Table of band gap, electron affinity and ionisation energy for films that contain nitrogen

Calculations with SCAN+rVV10, performed in VASP 6.6.1, provide the band gap, electron affinity and ionisation energy of the 6 films that contain nitrogen tabulated below. Structural relaxation had been performed separately, with HSE06, before the values reported here were computed.

| crystal | crystal structure | film | band gap (eV) | electron affinity (eV) | ionisation energy (eV) |
|---|---|---|---|---|---|
| CdSiN2(010) | Pna2_1 | 13.3 Å | 1.77 | 3.994 | 5.8 |
| TaZn2N3(100) | Cmc2_1 | 4.9 Å | 2.32 | 3.248 | 5.6 |
| AlBN2(11-20) | R3m | 5.7 Å | 3.10 | 2.434 | 5.5 |
| MgCN2(11-20) | P6_3/mmc | 8.1 Å | 3.56 | 1.833 | 5.4 |
| ZrZnN2(11-20) | P3m1 | 9.8 Å | 2.54 | 2.024 | 4.6 |
| Mg3BN3(110) | P4/mmm | 8.7 Å | 0.93 | 3.066 | 4.0 |

The crystals MgCN2(11-20) and Mg3BN3(110) mark the two ends of the range in band gap, with 3.56 eV and 0.93 eV, respectively. In general, the band gap is smaller where the electron affinity is larger. The trend does not hold for all pairs. The electron affinity of CdSiN2(010) is larger than that of Mg3BN3(110) (3.994 eV against 3.066 eV), but its band gap is larger (1.77 eV against 0.93 eV).